Computed maximum zone-centre phonon frequency without LO shift and minimum optical phonon frequency of crystals of space group P4/mmm

Calculations with EAM in LAMMPS gave the maximum zone-centre phonon frequency without LO shift and minimum optical phonon frequency shown here. The table contains 16 crystals of space group P4/mmm. Unlike the other columns, the mean atomic mass is fixed by the formula.

| crystal | max. phonon at Γ, no LO shift (cm⁻¹) | min. optical phonon at Γ (cm⁻¹) | mean atomic mass (u) |
|---|---|---|---|
| Al2CoNi | 363 | 171 | 42.90 |
| Al2Cu | 328 | 78 | 39.17 |
| Fe3Co4Ni5 | 311 | 105 | 58.06 |
| AlCu3 | 308 | 166 | 54.41 |
| CoNi6Pt | 308 | 115 | 75.77 |
| Al3Cu | 289 | 124 | 36.12 |
| Al3Ag | 280 | 95 | 47.20 |
| Fe2Co2NiPd | 276 | 121 | 65.78 |
| ZrCu2Pd | 262 | 44 | 81.18 |
| Fe4CoPd5 | 249 | 51 | 81.44 |
| Fe7Pd6Pt | 242 | 34 | 87.47 |
| FeCoPt2 | 240 | 103 | 126.23 |
| FePt | 232 | 161 | 125.46 |
| NiAg3 | 207 | 85 | 95.58 |
| Zr2CuPt | 196 | 107 | 110.27 |
| PdPt | 194 | 122 | 150.75 |

The largest value of the minimum optical phonon frequency is 171 cm⁻¹, for Al2CoNi. The smallest is 34 cm⁻¹, for Fe7Pd6Pt. Knowing the maximum zone-centre phonon frequency without LO shift of a crystal here gives no clear hint about its minimum optical phonon frequency.